Below are 6 crystals of two elements with their shear modulus, maximum atomic spin moment and volume per atom, as calculated using GPAW with PBE.

```
crystal             shear modulus (GPa)  max. spin moment of an atom (μB)  volume per atom (Å³)
CoPd3 (Cu3Au type)                 65.3                             2.067                 14.44
GaFe3 (Cu3Au type)                 58.6                             2.372                 12.35
CoCu (P4/mmm)                      54.3                             1.722                 11.56
CoCu (P-3m1)                       73.5                             1.673                 11.50
Fe4C (Pm-3m)                       49.9                             3.029                 10.81
NiO (R-3m)                         74.0                             1.397                  9.21
```

Crystals with a larger maximum atomic spin moment mostly have a lower shear modulus, though not in every case. One exception: CoPd3 has the larger maximum atomic spin moment (2.067 μB against 1.722 μB for CoCu (P4/mmm)), yet its shear modulus (65.3 GPa) is higher than that of CoCu (P4/mmm) (54.3 GPa).